**Computed ionisation energy and minimum direct gap across films that contain aluminium**

Each of the 9 films that contain aluminium in the table was calculated with PBEsol in VASP, and the columns give the resulting ionisation energy and minimum direct gap. The crystal structures were relaxed beforehand with a different method, r2SCAN.

```json
[
  {"crystal": "Y2ScAlO6(11-20)", "crystal structure": "P-6m2", "film": "7.1 Å", "ionisation energy (eV)": 5.1, "minimum direct gap (eV)": 3.2},
  {"crystal": "AlBN2(010)", "crystal structure": "Pmc2_1", "film": "5.0 Å", "ionisation energy (eV)": 6.1, "minimum direct gap (eV)": 2.7},
  {"crystal": "Al2GaAs3(010)", "crystal structure": "Imm2", "film": "12.2 Å", "ionisation energy (eV)": 5.2, "minimum direct gap (eV)": 1.5},
  {"crystal": "AlBPN(11-20)", "crystal structure": "P3m1", "film": "11.1 Å", "ionisation energy (eV)": 5.0, "minimum direct gap (eV)": 1.5},
  {"crystal": "Al6SbAs3P2(010)", "crystal structure": "Cm", "film": "12.1 Å", "ionisation energy (eV)": 5.3, "minimum direct gap (eV)": 1.5},
  {"crystal": "Al2PN(100)", "crystal structure": "P-4m2", "film": "16.0 Å", "ionisation energy (eV)": 4.8, "minimum direct gap (eV)": 1.1},
  {"crystal": "Al2B3As5(100)", "crystal structure": "C2", "film": "16.5 Å", "ionisation energy (eV)": 4.6, "minimum direct gap (eV)": 0.9},
  {"crystal": "AlGa2In2Sb5(11-20)", "crystal structure": "R3m", "film": "9.0 Å", "ionisation energy (eV)": 4.7, "minimum direct gap (eV)": 0.9},
  {"crystal": "Al2GaInN4(100)", "crystal structure": "I-4", "film": "11.3 Å", "ionisation energy (eV)": 4.9, "minimum direct gap (eV)": 0.7}
]
```

The largest minimum direct gap in the table belongs to Y2ScAlO6(11-20) (3.2 eV), the smallest to Al2GaInN4(100) (0.7 eV). Where the ionisation energy is higher, the minimum direct gap is usually larger too. The tendency does not hold for Al6SbAs3P2(010) and Y2ScAlO6(11-20). With 5.3 eV against 5.1 eV, Al6SbAs3P2(010) leads in ionisation energy, while its minimum direct gap of 1.5 eV is smaller than the 3.2 eV of Y2ScAlO6(11-20). The 3 crystals that contain gallium have a mean minimum direct gap of 1.0 eV, the others a mean of 1.8 eV.